We calculate the volume per atom, density of states near the Fermi level and density of 10 crystals of two elements with PBEsol, using GPAW, and collect the results in the table below. The formula alone fixes the mean atomic mass, so this column does not come from the calculations.

```
crystal     structure  volume per atom (Å³)  DOS within 0.2 eV of the Fermi level (states/eV per atom)  mean atomic mass (u)  density (g/cm³)
NiH3             R-3c                   5.9                                                      0.185                    15             4.35
VN           wurtzite                  10.5                                                      0.472                    32             5.15
AlCo3           Fm-3m                  11.1                                                      1.182                    51             7.65
NiCu5           P-6m2                  11.2                                                      0.456                    63             9.27
Ti3Sn      Cu3Au type                  17.3                                                      1.361                    66             6.28
Ti2Ru    antifluorite                  17.5                                                      1.486                    66             6.24
SiSn            P-3m1                  26.4                                                      0.292                    73             4.61
PdIr            P-3m1                  14.4                                                      1.560                   149            17.27
PtTe        rock salt                  20.8                                                      0.521                   161            12.91
HfTa2     cubic Laves                  19.4                                                      2.132                   180            15.40
```

Of all entries, PdIr shows the highest density (17.27 g/cm³) and NiH3 the lowest (4.35 g/cm³). You can see a tendency for the density to be higher where the density of states near the Fermi level is higher. The tendency breaks for Ti2Ru and NiCu5. With 1.486 states/eV per atom against 0.456 states/eV per atom, the density of states near the Fermi level of Ti2Ru is higher, yet its density (6.24 g/cm³) is lower than that of NiCu5 (9.27 g/cm³). Ti3Sn likewise departs from the pattern when you set it beside PtTe. Its density of states near the Fermi level is higher (1.361 states/eV per atom versus 0.521 states/eV per atom), but its density is lower, with 6.28 g/cm³ against 12.91 g/cm³.